**Calculated formation energy, density and mean nearest-neighbour distance for crystals of space group Pm-3m that contain sulfur**

What follows is a table of formation energy, density and mean nearest-neighbour distance for 18 crystals of space group Pm-3m that contain sulfur, computed with PBEsol in VASP. Keep in mind that the mean atomic mass is simply worked out from the formula.

<table>
<tr><th>crystal</th><th>formation energy (eV/atom)</th><th>mean atomic mass (u)</th><th>density (g/cm³)</th><th>mean nearest-neighbour distance (Å)</th></tr>
<tr><td>Y4Se3S</td><td>−1.912</td><td>78.1</td><td>5.8</td><td>2.82</td></tr>
<tr><td>Sn3PbS4</td><td>−0.466</td><td>86.4</td><td>5.9</td><td>2.89</td></tr>
<tr><td>La3YS4</td><td>−2.185</td><td>79.2</td><td>5.6</td><td>2.86</td></tr>
<tr><td>Sr4S3O</td><td>−2.197</td><td>57.8</td><td>3.9</td><td>2.91</td></tr>
<tr><td>Na8Se3S</td><td>−1.043</td><td>37.7</td><td>2.5</td><td>2.87</td></tr>
<tr><td>Sn4Se3S</td><td>−0.435</td><td>93.0</td><td>6.0</td><td>2.95</td></tr>
<tr><td>Li8Se3S</td><td>−1.280</td><td>27.0</td><td>2.7</td><td>2.51</td></tr>
<tr><td>Li8SO3</td><td>−1.649</td><td>11.3</td><td>1.9</td><td>2.09</td></tr>
<tr><td>Eu4Se3S</td><td>−2.121</td><td>109.6</td><td>7.1</td><td>2.95</td></tr>
<tr><td>SrCa3S4</td><td>−2.178</td><td>42.0</td><td>3.0</td><td>2.87</td></tr>
<tr><td>ScPb3S4</td><td>−0.727</td><td>99.3</td><td>6.9</td><td>2.88</td></tr>
<tr><td>Sn4SeS3</td><td>−0.437</td><td>81.2</td><td>5.5</td><td>2.90</td></tr>
<tr><td>K8Se3S</td><td>−1.080</td><td>48.5</td><td>2.2</td><td>3.24</td></tr>
<tr><td>MgSn3S4</td><td>−0.642</td><td>63.6</td><td>4.7</td><td>2.82</td></tr>
<tr><td>Mg4Se3S</td><td>−1.306</td><td>45.8</td><td>3.9</td><td>2.69</td></tr>
<tr><td>Ca3CS</td><td>−0.519</td><td>32.9</td><td>2.4</td><td>2.63</td></tr>
<tr><td>YSc3S4</td><td>−2.001</td><td>44.0</td><td>4.0</td><td>2.62</td></tr>
<tr><td>Pb4Te3S</td><td>−0.356</td><td>155.5</td><td>8.1</td><td>3.16</td></tr>
</table>

For Li8SO3 the mean nearest-neighbour distance is 2.09 Å, the smallest in the set, whereas K8Se3S reaches 3.24 Å, the largest. Mostly, the crystals with a larger mean nearest-neighbour distance also show a higher mean atomic mass. Not every crystal follows the trend. For K8Se3S the mean nearest-neighbour distance is 3.24 Å, larger than the 2.88 Å of ScPb3S4, and still its mean atomic mass (48.5 u) is lower than that of ScPb3S4 (99.3 u). The mean nearest-neighbour distance goes up steadily along Li8Se3S 2.51 Å, Na8Se3S 2.87 Å, K8Se3S 3.24 Å, as one element moves down its group. Similar mean nearest-neighbour distance doesn't guarantee similar mean atomic mass. For Na8Se3S and ScPb3S4, the mean nearest-neighbour distance is 2.87 Å and 2.88 Å, while the mean atomic mass is 37.7 u and 99.3 u.